**Computed Poisson's ratio and density for crystals of four elements**

For 9 crystals of four elements, the Poisson's ratio and density were obtained from MACE-MPA-0 calculations in MACE and are collected in the following table.

| crystal | Poisson's ratio | density (g/cm³) |
|---|---|---|
| Th2PIO2 (P4mm) | 0.117 | 8.3 |
| Ba2SrHf3O9 (P-3m1) | 0.249 | 7.9 |
| AlGa3In4N8 (P3m1) | 0.290 | 6.1 |
| YScAsTe (Cm) | 0.241 | 5.6 |
| LaCrTeO6 (P-31m) | 0.340 | 5.3 |
| Sc4CuAg3O8 (R-3m) | 0.368 | 5.1 |
| ScAlCu2O4 (P-6m2) | 0.338 | 4.7 |
| ZnIn4CdS8 (F-43m) | 0.340 | 4.6 |
| MgZn3Se2S2 (Cmm2) | 0.311 | 4.0 |

A tendency for the density to be lower in crystals whose Poisson's ratio is higher can be seen in the table. An exception is found for Sc4CuAg3O8 and MgZn3Se2S2. The Poisson's ratio of Sc4CuAg3O8 is higher (0.368 against 0.311), yet its density is higher (5.1 g/cm³ against 4.0 g/cm³). The lowest Poisson's ratio is obtained for Th2PIO2, with 0.117, and the highest for Sc4CuAg3O8, with 0.368.